## Density and formation energy of crystals that contain nitrogen

The table lists the density and formation energy of 13 crystals that contain nitrogen. All values were calculated with PET-OMat-S in UPET.

| crystal | density (g/cm³) | formation energy (eV/atom) |
|---|---|---|
| Cu4SeC4S3N4 (R3m) | 3.1 | 0.12 |
| GaN (NiAs type) | 6.9 | 0.09 |
| Ga2In2As3N (Pm) | 5.5 | −0.09 |
| Ga5InN6 (P31m) | 6.1 | −0.41 |
| ScIn2N3 (Immm) | 7.0 | −0.44 |
| Hf2W3N5 (P-6m2) | 14.9 | −0.73 |
| TiMoN2 (C2) | 7.2 | −1.00 |
| Sc3Al3In2N8 (C2/m) | 5.3 | −1.01 |
| Sc2BN3 (C2/m) | 3.7 | −1.13 |
| YSc2Al2N5 (C2/m) | 4.6 | −1.50 |
| Hf5CN4 (I4/m) | 13.5 | −1.68 |
| ZrTi2N3 (Cmcm) | 6.0 | −1.74 |
| HfTi2N3 (C2/c) | 8.4 | −1.78 |

Across the table, the density does not predict the formation energy in any clear way. The density of Ga5InN6 (6.1 g/cm³) is close to that of ZrTi2N3 (6.0 g/cm³). The formation energy, however, is −0.41 eV/atom for Ga5InN6 and −1.74 eV/atom for ZrTi2N3.